Below are the formation energy and mean nearest-neighbour distance of 17 crystals of three elements. These were computed, not measured. We used PBEsol as run in VASP.

```
crystal            formation energy (eV/atom)  mean nearest-neighbour distance (Å)
Y3ZnTl2 (P-3m1)                       -0.4207                                3.128
SrSbBr (Fdd2)                         -0.9657                                3.026
In2Ag3Au3 (P-6m2)                     -0.1188                                2.905
ScHfSi (P6_3/mmc)                     -0.5534                                2.748
LiTi2Te4 (spinel)                     -0.6932                                2.638
Zn4Al7Ga (R3m)                         0.0511                                2.568
Ti6AgIr (Pm-3)                        -0.2977                                2.533
Co3NiRu3 (R3m)                         0.1809                                2.493
Ti5Se2S2 (C2/m)                       -1.2773                                2.484
V6PdPt (Pm-3)                         -0.3055                                2.439
Mn3NiP (P4/mmm)                        0.3697                                2.243
Si8Ge3C (Pm)                           0.3788                                2.231
ZrVS8 (P422)                          -0.7178                                2.211
B5As2P3 (C2)                          -0.2680                                1.977
Si2PbN4 (Imma)                        -0.0909                                1.885
CrOsO6 (P4/mbm)                       -1.2207                                1.830
Tl2CO3 (P6_3/mcm)                     -1.1048                                1.816
```

Si8Ge3C had the highest formation energy in the table, 0.3788 eV/atom. Ti5Se2S2 had the lowest, -1.2773 eV/atom. Formation energy and mean nearest-neighbour distance showed no clear relation in this table.